## Crystals of space group Pm-3m that contain nitrogen: lattice parameter a and formation energy

Calculated here with PET-OMat-S in UPET: lattice parameter a and formation energy of 12 crystals of space group Pm-3m that contain nitrogen, one row per crystal.

```
crystal,a (Å),formation energy (eV/atom)
Sm3InN,4.96,-0.958
Sc3InN4,4.57,-1.365
Ti3InN4,4.38,-1.043
Ti3GaN4,4.27,-1.245
Ti3AlN4,4.22,-1.559
ScAl3N4,4.22,-1.295
V4CN3,4.14,-0.895
CdNi3N,3.85,-0.087
CdCo3N,3.85,0.001
Mn3ZnN,3.80,-0.274
Cr3CuN,3.78,-0.108
Mn3AlN,3.77,-0.414
```

Range of lattice parameter a: from 3.77 Å for Mn3AlN up to 4.96 Å for Sm3InN. On the whole, formation energy and lattice parameter a move in opposite directions. Where the formation energy is higher, the lattice parameter a is mostly smaller. Compared with Ti3AlN4, Sm3InN has a higher formation energy, -0.958 eV/atom against -1.559 eV/atom, and nevertheless a larger lattice parameter a, 4.96 Å against 4.22 Å. Among the 3 crystals that contain indium, the mean lattice parameter a comes to 4.64 Å, while the others have a mean of 3.99 Å. For Ti3AlN4 4.22 Å, Ti3GaN4 4.27 Å, Ti3InN4 4.38 Å, where only one element changes down a group, the lattice parameter a rises steadily.